## Table of substitution energy and distance to the site's neighbours for silver-doped crystals

I ran PET-MAD-S 1.6 calculations in UPET 0.3.1 on 9 silver-doped crystals to get their substitution energy and distance to the site's neighbours. The table gives the results.

\begin{tabular}{lrrrr}
\hline
crystal & crystal structure & defect & substitution energy (eV) & mean distance to neighbours (Å) \\
\hline
Ge3TeSeS & Cm & Ag-doped, −1.5\% biaxial strain in the (11-20) plane, cell of 24 atoms & -0.3 & 2.914 \\
Mg2Sc & P6\_3/mmc & Ag-doped, cell of 24 atoms & 0.0 & 3.170 \\
CuAuSn2 & R3 & Ag-doped, cell of 24 atoms & 0.5 & 2.795 \\
TiAl3Cu & P3m1 & Ag-doped, cell of 30 atoms & 0.7 & 2.742 \\
SnPbTeS & R3m & Ag-doped, cell of 28 atoms & 1.0 & 3.049 \\
LaIn5Ir & P4/mmm & Ag-doped, cell of 28 atoms & 1.3 & 2.855 \\
Mg3AsP & Pmm2 & Ag-doped, cell of 30 atoms & 1.7 & 2.662 \\
Sc4C3 & I-43d & Ag-doped, cell of 28 atoms & 3.9 & 2.345 \\
HfTiB4 & P6/mmm & Ag-doped, cell of 24 atoms & 6.3 & 2.477 \\
\hline
\end{tabular}

Where the distance to the site's neighbours is larger, the substitution energy tends to be lower, with some exceptions. Compare Ag-doped SnPbTeS with Ag-doped CuAuSn2: the first has the larger distance to the site's neighbours (3.049 Å against 2.795 Å) and still the higher substitution energy (1.0 eV against 0.5 eV). Ag-doped LaIn5Ir and Ag-doped TiAl3Cu are another exception: Ag-doped LaIn5Ir has the larger distance to the site's neighbours (2.855 Å against 2.742 Å), yet its substitution energy is higher (1.3 eV against 0.7 eV). In this set the substitution energy is lowest for Ag-doped Ge3TeSeS (−0.3 eV) and highest for Ag-doped HfTiB4 (6.3 eV). All defects here are neutral. Their energies refer to exchanging atoms with the pure elements.